### Films with (11-20) faces: electron affinity, ionisation energy and minimum direct gap

For 15 films with (11-20) faces I calculated the electron affinity, ionisation energy and minimum direct gap with PBEsol+D3(BJ), running the calculations in VASP. The table lists the results. The structures used here had already been relaxed with PBEsol.

```
crystal	crystal structure	film	electron affinity (eV)	ionisation energy (eV)	minimum direct gap (eV)
ZnSiN2(11-20)	P3m1	9.1 Å	4.1	5.17	1.1
AlGaInP3(11-20)	P3m1	7.9 Å	4.2	5.46	1.5
AlBN2(11-20)	P3m1	7.1 Å	2.5	5.01	2.5
AgBiS2(11-20)	R-3m	8.3 Å	3.5	5.22	1.7
In2AsN(11-20)	P3m1	7.7 Å	4.5	4.93	0.5
MgZnSe2(11-20)	R3m	8.2 Å	3.7	5.98	2.3
Zn2TeS(11-20)	P3m1	6.1 Å	3.5	5.63	2.2
GeSn(11-20)	P3m1	6.5 Å, H-capped	3.8	4.64	1.1
Cd2AsBr(11-20)	P3m1	8.9 Å	4.4	5.18	0.8
AlGaAsN(11-20)	P3m1	10.6 Å	4.2	4.48	0.3
InBAsP(11-20)	P3m1	7.4 Å	4.2	4.88	1.1
K4TeSe(11-20)	R-3m	5.6 Å	1.7	3.61	1.9
ZnS(11-20)	R3m	7.6 Å	3.5	6.15	2.6
Na2Li2TeSe(11-20)	R3m	11.8 Å	2.4	4.60	2.2
GaBSb2(11-20)	R3m	8.0 Å	4.4	4.67	0.7
```

In this table In2AsN(11-20) reaches the largest electron affinity, 4.5 eV, while K4TeSe(11-20) has the smallest electron affinity, 1.7 eV. I see a tendency for crystals with a larger minimum direct gap to have a smaller electron affinity, with some exceptions. ZnS(11-20) has a larger minimum direct gap than K4TeSe(11-20) (2.6 eV against 1.9 eV), yet its electron affinity is larger (3.5 eV against 1.7 eV). Averaged over the 3 crystals that contain tellurium, the electron affinity is 2.5 eV. For the rest it is 3.9 eV.